### Volume per atom and Debye temperature of crystals that contain aluminium

The table lists the volume per atom and Debye temperature of 8 crystals that contain aluminium, calculated with PET-MAD-S 1.6 in UPET.

| crystal | structure | volume per atom (Å³) | elastic Debye temperature (K) |
|---|---|---|---|
| Al4CoRu3 | Im-3m | 12.850 | 564 |
| Al2Ga3InP3N3 | P31m | 15.848 | 495 |
| TiAl2W | P4/mmm | 15.575 | 400 |
| Li2AlPd | F-43m | 14.060 | 354 |
| CaAlAs | P3m1 | 24.349 | 353 |
| Al4Cd2Se7S | R3m | 22.409 | 288 |
| AlIn4As2P3 | R3m | 25.665 | 285 |
| ZnAlInTe2S2 | C2 | 27.689 | 236 |

Most crystals with a higher Debye temperature have a smaller volume per atom, with some exceptions. The trend does not always hold. Al2Ga3InP3N3 has a higher Debye temperature than Li2AlPd (495 K against 354 K), yet its volume per atom is larger: 15.848 Å³ compared with 14.060 Å³. For Li2AlPd the Debye temperature is 354 K, for CaAlAs it is 353 K, almost the same. The volume per atom, by contrast, is 14.060 Å³ for Li2AlPd and 24.349 Å³ for CaAlAs.